A comparison of crystals of the WC type by maximum atomic spin moments

For this report I calculated the maximum atomic spin moments of 17 crystals of the WC type with PBEsol, using Quantum ESPRESSO, and the results are collected in the table. Unlike the other columns, the mean atomic mass comes from the formula and not from the calculations.

```
crystal,mean atomic mass (u),max. spin moment of an atom (μB)
NiPt,126.9,0.85
FePt,125.5,2.87
NiPd,82.6,0.87
FeCu,59.7,2.35
CoIr,125.6,1.72
CoRh,80.9,1.97
VMn,52.9,1.31
TiN,30.9,0.25
CoNi,58.8,1.76
CoOs,124.6,0.88
NiAg,83.3,0.33
CuRh,83.2,0.19
TiAl,37.4,0.08
FePd,81.1,2.90
CoRu,80.0,1.01
NiCu,61.1,0.19
NiRh,80.8,0.93
```

The maximum atomic spin moment ranges from 0.08 μB for TiAl to 2.90 μB for FePd. Comparing the mean atomic mass with the maximum atomic spin moment, I did not see a consistent pattern in these crystals. FePd and CoRu have nearly the same mean atomic mass (81.1 u and 80.0 u), but their maximum atomic spin moments are clearly different, at 2.90 μB and 1.01 μB.